The table below gives the heat capacity at 300 K and c-axis lattice thermal conductivity at 300 K for 7 crystals that contain fluorine, all of them calculated with PBEsol in Quantum ESPRESSO.

| crystal | isobaric heat capacity at 300 K (J/(K·mol of atoms)) | c-axis lattice thermal conductivity at 300 K (W/(m K)) |
|---|---|---|
| MgF2 (rutile) | 20.52 | 26.34 |
| YOF (R-3m) | 21.08 | 5.01 |
| ZnF2 (rutile) | 21.84 | 9.10 |
| LaOF (R-3m) | 22.14 | 4.65 |
| CaClF (P4/nmm) | 23.62 | 1.93 |
| SrClF (P4/nmm) | 24.11 | 1.98 |
| BaClF (P4/nmm) | 24.49 | 1.99 |

- The c-axis lattice thermal conductivity at 300 K and the heat capacity at 300 K broadly run against each other in this table. A higher c-axis lattice thermal conductivity at 300 K usually comes with a lower heat capacity at 300 K.
- An exception is BaClF: its c-axis lattice thermal conductivity at 300 K of 1.99 W/(m K) is higher than that of CaClF (1.93 W/(m K)), but its heat capacity at 300 K is higher, 24.49 J/(K·mol of atoms) compared with 23.62 J/(K·mol of atoms).
- Averaged over the 3 crystals that contain chlorine, the c-axis lattice thermal conductivity at 300 K is 1.97 W/(m K). For the other crystals the mean is 11.28 W/(m K).